# Computed substitution energy, change in volume per atom and distance to the site's neighbours of tungsten-doped crystals

For 11 tungsten-doped crystals, we calculated the substitution energy, change in volume per atom and distance to the site's neighbours with r2SCAN, using the unnamed plane-wave code. The results are given below.

```
crystal	crystal structure	defect	substitution energy (eV)	change in volume (%)	mean distance to neighbours (Å)
Nb	bcc	W-doped, cell of 32 atoms	-0.061	-0.419	2.81
ZnS	P6_3mc	W-doped, cell of 32 atoms	4.747	0.540	2.33
PbTe	rock salt	W-doped, cell of 32 atoms	4.144	-1.873	2.91
TaCo3	Cu3Au type	W-doped, cell of 32 atoms	0.744	-0.464	2.52
InAs	zinc blende	W-doped, cell of 32 atoms	3.379	-0.756	2.45
Sc6InCd	P-6m2	W-doped, cell of 24 atoms	1.145	-2.212	3.10
ZnTe	zinc blende	W-doped, cell of 32 atoms	4.795	0.301	2.64
MoN	P6_3/mmc	W-doped, −0.8% biaxial strain in the (0001) plane, cell of 32 atoms	0.189	0.092	2.11
CaF2	fluorite	W-doped, cell of 24 atoms	10.864	1.603	2.41
TiPt3	Cu3Au type	W-doped, cell of 32 atoms	3.651	0.277	2.77
TiCrN2	R-3m	W-doped, cell of 28 atoms	4.253	0.626	2.12
```

W-doped Sc6InCd has the largest distance to the site's neighbours in the table, and W-doped MoN has the smallest distance to the site's neighbours. The change in volume per atom mostly decreases as the distance to the site's neighbours increases.

The trend does not hold for W-doped CaF2 and W-doped MoN. Although the distance to the site's neighbours of W-doped CaF2 is larger (2.41 Å compared with 2.11 Å), its change in volume per atom is larger, at 1.603 % against 0.092 %. A further exception involves W-doped TiPt3 and W-doped InAs: W-doped TiPt3 has the larger distance to the site's neighbours (2.77 Å against 2.45 Å for W-doped InAs), while its change in volume per atom (0.277 %) is larger than that of W-doped InAs (-0.756 %).

Energies are given for neutral defects, with the pure elements as the source and sink of exchanged atoms.